# Calculated elastic constant C33, elastic constant C13, maximum zone-centre phonon frequency without LO shift and elastic constant C12 for crystals of space group R-3m

Below are elastic constant C33, elastic constant C13, maximum zone-centre phonon frequency without LO shift and elastic constant C12 of 18 crystals of space group R-3m. None of the values is measured. They were computed in MACE 0.3.16 with MACE-MPA-0.

\begin{tabular}{lrrrr}
\hline
crystal & C33 (GPa) & C13 (GPa) & max. phonon at Γ, no LO shift (cm⁻¹) & C12 (GPa) \\
\hline
Hf5C4N & 514.6 & 147.95 & 668.83 & 153 \\
Sc2Hf2InN5 & 241.9 & 46.11 & 595.44 & 103 \\
VMoN2 & 323.8 & 188.21 & 460.37 & 198 \\
TiMoN2 & 398.3 & 206.76 & 453.94 & 195 \\
Zr3HfS8 & 139.8 & 7.74 & 327.54 & 49 \\
Al2FeCo4W & 423.4 & 150.07 & 325.53 & 188 \\
Li4GaIn2Sb & 59.7 & 13.33 & 306.21 & 22 \\
Mg2Mn3AlSe8 & 98.3 & 38.70 & 299.63 & 46 \\
NaCrS2 & 94.2 & 33.01 & 299.55 & 46 \\
Sc2Ni3S2 & 120.4 & 58.79 & 298.27 & 57 \\
Al3Cu4 & 150.5 & 72.39 & 288.59 & 89 \\
MnNiS2 & 144.4 & 62.21 & 243.13 & 45 \\
Cu4Pt & 249.3 & 95.78 & 235.96 & 121 \\
Co2Ag3 & 173.8 & 61.91 & 187.42 & 114 \\
CaPbSe2 & 71.1 & 31.72 & 182.89 & 24 \\
Ag2ICl & 43.7 & 28.77 & 143.34 & 33 \\
SrPbSe2 & 63.5 & 29.45 & 139.40 & 20 \\
LaTlTe2 & 43.2 & 19.47 & 122.12 & 17 \\
\hline
\end{tabular}

The maximum zone-centre phonon frequency without LO shift and the elastic constant C33 tend to rise together. Crystals with a higher maximum zone-centre phonon frequency without LO shift mostly have a higher elastic constant C33. Li4GaIn2Sb goes against this trend. Its maximum zone-centre phonon frequency without LO shift is higher than that of Co2Ag3, 306.21 cm⁻¹ against 187.42 cm⁻¹. Yet its elastic constant C33 is lower, 59.7 GPa against 173.8 GPa. Zr3HfS8 and Al2FeCo4W match closely in maximum zone-centre phonon frequency without LO shift (327.54 cm⁻¹, 325.53 cm⁻¹). They part clearly in elastic constant C33 (139.8 GPa, 423.4 GPa).